# Calculated minimum optical phonon frequency, density, maximum zone-centre phonon frequency without LO shift and density of states near the Fermi level of crystals that contain titanium

The table below gives the minimum optical phonon frequency, density, maximum zone-centre phonon frequency without LO shift and density of states near the Fermi level for 10 crystals that contain titanium. All values were obtained from PBEsol calculations carried out in the unnamed code.

```
crystal    structure  min. optical phonon at Γ (cm⁻¹)  density (g/cm³)  max. phonon at Γ, no LO shift (cm⁻¹)  DOS within 0.2 eV of the Fermi level (states/eV per atom)
Ti3AlN4         R-3m                           179.31              5.2                                715.60                                                       0.37
ZrTi2N3        P-3m1                           171.54              6.3                                590.22                                                       0.36
Ti2Nb2CN3       P4mm                           150.39              6.9                                634.98                                                       0.41
Ti2Ni         I4/mcm                           137.93              6.0                                300.46                                                       1.51
Ti3SiN2         Amm2                           122.06              4.2                                687.83                                                       0.64
TiMo2N        P4/nmm                           101.95              8.4                                644.71                                                       0.60
TiTe2      CdI2 type                           100.48              6.6                                277.12                                                       0.48
TiAlWC         P-3m1                            87.87              8.5                                689.96                                                       0.34
TiTa3C2         P3m1                            27.05             12.7                                667.48                                                       0.59
TiNb2C      P6_3/mmc                           -73.29              6.9                                630.30                                                       1.13
```

The density and the minimum optical phonon frequency are inversely correlated: where the density is higher, the minimum optical phonon frequency is usually lower. This trend is not without exceptions. ZrTi2N3 has a higher density than Ti3SiN2 (6.3 g/cm³ against 4.2 g/cm³), yet its minimum optical phonon frequency is higher (171.54 cm⁻¹ against 122.06 cm⁻¹). A further exception concerns TiAlWC and TiNb2C: TiAlWC has the higher density (8.5 g/cm³ against 6.9 g/cm³), yet its minimum optical phonon frequency of 87.87 cm⁻¹ is higher than the -73.29 cm⁻¹ found for TiNb2C. The highest density in the table belongs to TiTa3C2 (12.7 g/cm³) and the lowest density to Ti3SiN2 (4.2 g/cm³). A mean density of 8.8 g/cm³ is found for the 4 crystals that contain carbon, and one of 6.1 g/cm³ for all others.

As is customary, the table gives imaginary phonon frequencies with a negative sign, and each of them signals that the structure in this form is unstable.